**Crystals that contain selenium: band gaps**

Using sX-LDA in VASP, we obtain the band gaps of 7 crystals that contain selenium. The table below lists the results. For the structures, we rely on a prior relaxation with PBEsol. The mean atomic mass in the table is not a result of the calculations but follows from the formula.

```
crystal,structure,mean atomic mass (u),band gap (eV)
Hg4Te2SeS,Cm,146.07,0.00
Ba2SrRuSe6,R-3,93.72,0.00
Au2HgSiTeSe3,Cm,123.39,0.21
CdCuAgSnSe4,I-4,89.80,0.58
Cd4Te2SeS,Cm,101.98,1.03
Pb4Te2SeS,Cm,149.38,1.04
Zn4Te2SeS,Cm,78.47,1.66
```

We find no clear connection between the band gap and the mean atomic mass of these crystals. The band gap hardly separates Cd4Te2SeS (1.03 eV) from Pb4Te2SeS (1.04 eV), yet their mean atomic mass does: 101.98 u against 149.38 u. The band gap decreases steadily along Zn4Te2SeS 1.66 eV, Cd4Te2SeS 1.03 eV, Hg4Te2SeS 0.00 eV, where one element moves down its group of the periodic table.